Calculations with PBEsol, carried out in Elk 10.4.9, provide the Fermi velocity and density of states near the Fermi level of the 14 crystals that contain aluminium listed below. The crystal structures used here had previously been relaxed with PBE. The mean atomic mass is not a calculated result. It follows directly from the chemical formula.

| crystal | structure | mean Fermi velocity (×10⁵ m/s) | DOS within 0.2 eV of the Fermi level (states/eV per atom) | mean atomic mass (u) |
|---|---|---|---|---|
| TiAl | WC type | 2.89 | 1.30 | 37.42 |
| AlCo | CsCl type | 3.09 | 0.45 | 42.96 |
| Al2In | CdI2 type | 13.61 | 0.43 | 56.26 |
| Al2RhRu | Heusler | 7.69 | 0.30 | 64.49 |
| AlRh | WC type | 5.02 | 0.71 | 64.95 |
| AlAg | C2/m | 9.39 | 0.37 | 67.43 |
| AlIn | CsCl type | 14.08 | 0.47 | 70.90 |
| TaAl2Ni | I-4m2 | 3.21 | 0.79 | 73.40 |
| AlSb | P4/mmm | 12.56 | 0.54 | 74.37 |
| AlRu2Mo | Heusler | 2.43 | 0.95 | 81.27 |
| ScAlAu | half-Heusler | 2.22 | 1.28 | 89.64 |
| TaAlRu2 | P4/mmm | 4.55 | 0.24 | 102.52 |
| LuAlAu | half-Heusler | 2.50 | 1.19 | 132.97 |
| AlW3 | P2/m | 3.96 | 0.65 | 144.63 |

At 1.30 states/eV per atom, the density of states near the Fermi level of TiAl is the highest in this set. That of TaAlRu2, at 0.24 states/eV per atom, is the lowest. In general, crystals with a higher Fermi velocity have a lower density of states near the Fermi level, although the relation is not strict. The tendency is not followed by AlIn and TaAlRu2. Here AlIn has the higher Fermi velocity, 14.08 ×10⁵ m/s compared with 4.55 ×10⁵ m/s, while its density of states near the Fermi level of 0.47 states/eV per atom is higher than the value of 0.24 states/eV per atom for TaAlRu2.